Calculations with LDA, carried out in CP2K, provided the volume per atom, density of states near the Fermi level, Fermi velocity and density of the 8 crystals of space group P-6m2 that contain phosphorus given in the table.

| crystal | volume per atom (Å³) | DOS within 0.2 eV of the Fermi level (states/eV per atom) | mean Fermi velocity (×10⁵ m/s) | density (g/cm³) |
|---|---|---|---|---|
| Mo2AsP | 14.7 | 0.417 | 5.882 | 8.397 |
| Ni2AsP | 12.7 | 0.485 | 5.608 | 7.317 |
| Co2GeP | 12.0 | 0.562 | 5.223 | 7.634 |
| Co2AsP | 12.2 | 0.583 | 4.898 | 7.644 |
| Co2BiP | 14.7 | 0.464 | 4.548 | 10.122 |
| Mo2SiP | 14.1 | 0.433 | 4.546 | 7.371 |
| Co2SbP | 13.8 | 0.690 | 4.180 | 8.152 |
| Zn2PBr | 21.1 | 0.153 | 3.491 | 4.765 |

Of the crystals listed, Zn2PBr has the largest volume per atom (21.1 Å³) and Co2GeP the smallest volume per atom (12.0 Å³). The densities of states near the Fermi level and volumes per atom in the table are broadly anticorrelated: crystals with a higher density of states near the Fermi level mostly show a smaller volume per atom. This trend is not followed by Co2SbP and Co2GeP. For Co2SbP, the density of states near the Fermi level is 0.690 states/eV per atom and the volume per atom is 13.8 Å³, while for Co2GeP they are 0.562 states/eV per atom and 12.0 Å³. Thus the density of states near the Fermi level of Co2SbP is higher, but its volume per atom is larger. Among the crystals in the table, 4 contain cobalt. Their mean volume per atom is 13.2 Å³, while that of the others is 15.7 Å³. A monotonic increase of the volume per atom is found down the group in the series Co2AsP 12.2 Å³, Co2SbP 13.8 Å³, Co2BiP 14.7 Å³.